**Crystals of three elements: formation energy, mean nearest-neighbour distance and density**

Calculations with MACE-MPA-0 in MACE gave formation energy, mean nearest-neighbour distance and density for 16 crystals of three elements. The results are listed below.

| crystal | formation energy (eV/atom) | mean nearest-neighbour distance (Å) | density (g/cm³) |
|---|---|---|---|
| ZrHf2O6 (P-3m1) | -3.5901 | 2.193 | 9.1 |
| La3TaO7 (C222_1) | -3.5564 | 2.172 | 6.9 |
| Y2TiO5 (Cmcm) | -3.4990 | 2.045 | 4.2 |
| ZrTi3O8 (Cmmm) | -3.2315 | 1.980 | 4.4 |
| HfTi2O5 (Cm) | -3.1920 | 2.001 | 6.0 |
| MgHfN2 (I-42d) | -1.3577 | 2.083 | 6.7 |
| Cs2TeI6 (Fm-3m) | -1.0042 | 3.275 | 4.3 |
| ZnCd7S8 (Cm) | -0.6602 | 2.517 | 4.5 |
| NbAl5Ni2 (I4/mmm) | -0.5241 | 2.494 | 5.2 |
| CeAlNi4 (Cmmm) | -0.4959 | 2.503 | 7.8 |
| Zr2NbAl9 (C2/m) | -0.4553 | 2.718 | 4.3 |
| Ti3WSi4 (Pmmm) | -0.3797 | 2.564 | 6.3 |
| MgAuP (Pnma) | -0.3041 | 2.532 | 7.8 |
| TiTaCo2 (P4/mmm) | -0.2372 | 2.621 | 10.4 |
| NiPdSi (half-Heusler) | -0.1495 | 2.430 | 7.3 |
| CuAuSn2 (P-3m1) | -0.1035 | 2.708 | 9.6 |

Sorted by mean nearest-neighbour distance, the crystals show a mostly rising formation energy. A crystal with a larger mean nearest-neighbour distance usually has a higher formation energy. Compare Cs2TeI6 and NiPdSi. For Cs2TeI6, the mean nearest-neighbour distance is 3.275 Å, for NiPdSi it is 2.430 Å. So the mean nearest-neighbour distance of Cs2TeI6 is larger. But the formation energy of Cs2TeI6, -1.0042 eV/atom, is lower than that of NiPdSi, -0.1495 eV/atom.

5 crystals contain oxygen. Their mean formation energy is -3.4138 eV/atom. For the others it is -0.5156 eV/atom. The formation energy is highest for CuAuSn2 (-0.1035 eV/atom) and lowest for ZrHf2O6 (-3.5901 eV/atom).